## Table of mean nearest-neighbour distance, maximum zone-centre phonon frequency without LO shift and minimum optical phonon frequency for crystals of two elements

This table holds mean nearest-neighbour distance, maximum zone-centre phonon frequency without LO shift and minimum optical phonon frequency for 11 crystals of two elements. The values come from PET-MAD-S 1.6 calculations in UPET 0.3.1. Mean atomic mass comes from the formula, not from the calculations.

\begin{tabular}{lrrrr}
\hline
crystal & mean atomic mass (u) & mean nearest-neighbour distance (Å) & max. phonon at Γ, no LO shift (cm⁻¹) & min. optical phonon at Γ (cm⁻¹) \\
\hline
Ag2Pb (antifluorite) & 141.0 & 2.90 & 118 & 72.5 \\
CdTe (P6\_3mc) & 120.0 & 2.84 & 157 & 18.7 \\
Ga2Pt (antifluorite) & 111.5 & 2.58 & 160 & 157.8 \\
SnS2 (Pa-3) & 60.9 & 2.59 & 319 & 61.8 \\
ZrS2 (P4\_2/nmc) & 51.8 & 2.52 & 385 & -95.5 \\
TiV (R-3m) & 49.4 & 2.79 & 245 & 60.4 \\
Mg3Cu5 (C222) & 48.8 & 2.62 & 357 & 58.1 \\
ZnAl (R-3m) & 46.2 & 2.73 & 290 & 124.8 \\
ScB2 (P6/mmm) & 22.2 & 2.05 & 705 & 423.0 \\
Li3Zn (I4/mmm) & 21.5 & 2.85 & 383 & 167.8 \\
Na2O (Pn-3m) & 20.7 & 2.15 & 445 & -77.0 \\
\hline
\end{tabular}

- The mean atomic mass tends to be lower where the maximum zone-centre phonon frequency without LO shift is higher.
- One exception: ZrS2 has a higher maximum zone-centre phonon frequency without LO shift than ZnAl (385 cm⁻¹ against 290 cm⁻¹), while its mean atomic mass is higher (51.8 u against 46.2 u).
- SnS2 and TiV also deviate. The maximum zone-centre phonon frequency without LO shift of SnS2 is higher (319 cm⁻¹ against 245 cm⁻¹), but its mean atomic mass, 60.9 u, is higher than the 49.4 u of TiV.
- The highest maximum zone-centre phonon frequency without LO shift belongs to ScB2, the lowest to Ag2Pb.

A negative frequency in the table denotes an imaginary mode, so the structure is not stable in this form.